Crystals that contain bromine compared by density, volume per atom and formation energy

This table covers 10 crystals that contain bromine and gives density, volume per atom and formation energy for each. The values come from PET-MAD-S 1.6+D3(BJ) calculations run in UPET.

| crystal | structure | density (g/cm³) | volume per atom (Å³) | formation energy (eV/atom) |
|---|---|---|---|---|
| Cs2Ca2BrCl5 | Cmmm | 3.1 | 31.9 | -2.6544 |
| KLaBr3Cl | R3m | 3.8 | 33.4 | -2.4521 |
| Mg2SnBr6 | C2/m | 4.1 | 29.3 | -1.5808 |
| LiAsBr4 | R-3m | 4.6 | 23.9 | -0.7423 |
| LiLaBr4 | R-3m | 4.7 | 27.7 | -1.9146 |
| ZnCdAsBr | R3m | 4.9 | 28.0 | -0.4190 |
| La2Br5Cl | Pm | 4.9 | 30.0 | -2.5845 |
| CuBr | P4/nmm | 5.6 | 21.4 | -0.4281 |
| CuAgBr2 | P-4m2 | 5.7 | 24.2 | -0.3849 |
| Bi2IBr | Cm | 6.8 | 38.3 | -0.5936 |

CuAgBr2 has the highest formation energy in the table, -0.3849 eV/atom. Cs2Ca2BrCl5 has the lowest formation energy, -2.6544 eV/atom. Density and formation energy go together, as a rule. A higher density mostly comes with a higher formation energy. One exception is La2Br5Cl. Its density is higher than that of Mg2SnBr6, 4.9 g/cm³ against 4.1 g/cm³. Yet its formation energy is lower, -2.5845 eV/atom against -1.5808 eV/atom.